Calculations with PET-OMat-S in UPET gave minimum optical phonon frequency, maximum zone-centre phonon frequency without LO shift and mean nearest-neighbour distance for 15 crystals of two elements. The table collects the results.

```json
[
  {"crystal": "NiGe2", "structure": "fluorite", "min. optical phonon at Γ (cm⁻¹)": 172.9, "max. phonon at Γ, no LO shift (cm⁻¹)": 198.61, "mean nearest-neighbour distance (Å)": 2.479},
  {"crystal": "CoMo2", "structure": "I4/mcm", "min. optical phonon at Γ (cm⁻¹)": 151.1, "max. phonon at Γ, no LO shift (cm⁻¹)": 341.16, "mean nearest-neighbour distance (Å)": 2.490},
  {"crystal": "ReB2", "structure": "P6_3/mmc", "min. optical phonon at Γ (cm⁻¹)": 150.6, "max. phonon at Γ, no LO shift (cm⁻¹)": 773.52, "mean nearest-neighbour distance (Å)": 1.961},
  {"crystal": "TaGa", "structure": "P4/mmm", "min. optical phonon at Γ (cm⁻¹)": 112.0, "max. phonon at Γ, no LO shift (cm⁻¹)": 217.96, "mean nearest-neighbour distance (Å)": 2.834},
  {"crystal": "NiSi", "structure": "Pnma", "min. optical phonon at Γ (cm⁻¹)": 156.5, "max. phonon at Γ, no LO shift (cm⁻¹)": 410.27, "mean nearest-neighbour distance (Å)": 2.288},
  {"crystal": "Mn7Co", "structure": "Im-3m", "min. optical phonon at Γ (cm⁻¹)": 14.3, "max. phonon at Γ, no LO shift (cm⁻¹)": 287.68, "mean nearest-neighbour distance (Å)": 2.459},
  {"crystal": "Ca3Cd", "structure": "Fm-3m", "min. optical phonon at Γ (cm⁻¹)": 55.2, "max. phonon at Γ, no LO shift (cm⁻¹)": 174.36, "mean nearest-neighbour distance (Å)": 3.507},
  {"crystal": "Ge3Pb", "structure": "P-6m2", "min. optical phonon at Γ (cm⁻¹)": 29.4, "max. phonon at Γ, no LO shift (cm⁻¹)": 246.38, "mean nearest-neighbour distance (Å)": 2.558},
  {"crystal": "FeCo4", "structure": "C2/m", "min. optical phonon at Γ (cm⁻¹)": 136.1, "max. phonon at Γ, no LO shift (cm⁻¹)": 264.89, "mean nearest-neighbour distance (Å)": 2.466},
  {"crystal": "Ni3Pb2", "structure": "R-3m", "min. optical phonon at Γ (cm⁻¹)": 61.1, "max. phonon at Γ, no LO shift (cm⁻¹)": 207.74, "mean nearest-neighbour distance (Å)": 2.627},
  {"crystal": "TiH2", "structure": "I4/mmm", "min. optical phonon at Γ (cm⁻¹)": 1065.1, "max. phonon at Γ, no LO shift (cm⁻¹)": 1306.76, "mean nearest-neighbour distance (Å)": 1.916},
  {"crystal": "Au3Pd", "structure": "Cu3Au type", "min. optical phonon at Γ (cm⁻¹)": 86.1, "max. phonon at Γ, no LO shift (cm⁻¹)": 157.38, "mean nearest-neighbour distance (Å)": 2.898},
  {"crystal": "Ru3W2", "structure": "R-3m", "min. optical phonon at Γ (cm⁻¹)": 59.4, "max. phonon at Γ, no LO shift (cm⁻¹)": 181.96, "mean nearest-neighbour distance (Å)": 2.744},
  {"crystal": "Fe4C", "structure": "Pm-3m", "min. optical phonon at Γ (cm⁻¹)": 138.6, "max. phonon at Γ, no LO shift (cm⁻¹)": 655.73, "mean nearest-neighbour distance (Å)": 2.037},
  {"crystal": "ZrZn2", "structure": "cubic Laves", "min. optical phonon at Γ (cm⁻¹)": 101.3, "max. phonon at Γ, no LO shift (cm⁻¹)": 260.58, "mean nearest-neighbour distance (Å)": 2.771}
]
```

- The table shows a tendency. As the maximum zone-centre phonon frequency without LO shift grows, the mean nearest-neighbour distance mostly falls.
- The tendency fails for ZrZn2 and NiGe2. The maximum zone-centre phonon frequency without LO shift is 260.58 cm⁻¹ for ZrZn2 and 198.61 cm⁻¹ for NiGe2. The mean nearest-neighbour distance is 2.771 Å for ZrZn2 and 2.479 Å for NiGe2, so that of ZrZn2 is larger.
- At 3.507 Å, Ca3Cd has the largest mean nearest-neighbour distance in the table. At the other end stands TiH2, with 1.916 Å.